Calculated distance to the site's neighbours, gap between filled and empty levels and change in volume per atom for 12 point defects in crystals that contain fluorine (PBEsol, VASP 6.6.1).

```
crystal	crystal structure	defect	mean distance to neighbours (Å)	gap between filled and empty levels (eV)	change in volume (%)
Cs2PtF6	P-3m1	16.7% Sr	2.84	0.139	-1.9
SnF2	P4_12_12	12.5% In	2.20	0.341	-1.5
CaPbF4	P2_1/m	6.25% O	2.33	0.267	-1.5
MnF2	P4_2/mnm	Cr-doped, cell of 24 atoms	2.11	0.672	-0.4
SrZnNF	P4/nmm	25% La	2.42	0.000	0.4
Mg3NiF8	P2/m	6.25% O	1.99	0.039	0.5
LaH2F	P6/mmm	4.17% O	2.39	0.000	0.7
LiF	I4/mmm	6.25% O, −1.6% biaxial strain in the (001) plane	2.03	0.563	0.8
AlF3	R-3c	Ga-doped, cell of 32 atoms	1.88	6.958	0.9
CsF	rock salt	Ba-doped, cell of 32 atoms	2.60	0.000	1.3
MgF2	Pa-3	25% Cu	2.05	0.378	1.5
CaF2	I4/mmm	12.5% O, −2% biaxial strain in the (001) plane	2.36	0.000	1.6
```

Most crystals with a larger gap between filled and empty levels have a smaller distance to the site's neighbours, but the trend is not strict. The trend fails for Cs2PtF6 with 16.7% Sr and CaF2 with 12.5% O. Although the gap between filled and empty levels of Cs2PtF6 with 16.7% Sr is larger (0.139 eV, against 0.000 eV), its distance to the site's neighbours is larger, at 2.84 Å against 2.36 Å. A further case: gap between filled and empty levels is 0.341 eV for SnF2 with 12.5% In and 0.039 eV for Mg3NiF8 with 6.25% O, so SnF2 with 12.5% In has the larger gap between filled and empty levels. Even so, the distance to the site's neighbours of SnF2 with 12.5% In (2.20 Å) is larger than that of Mg3NiF8 with 6.25% O (1.99 Å).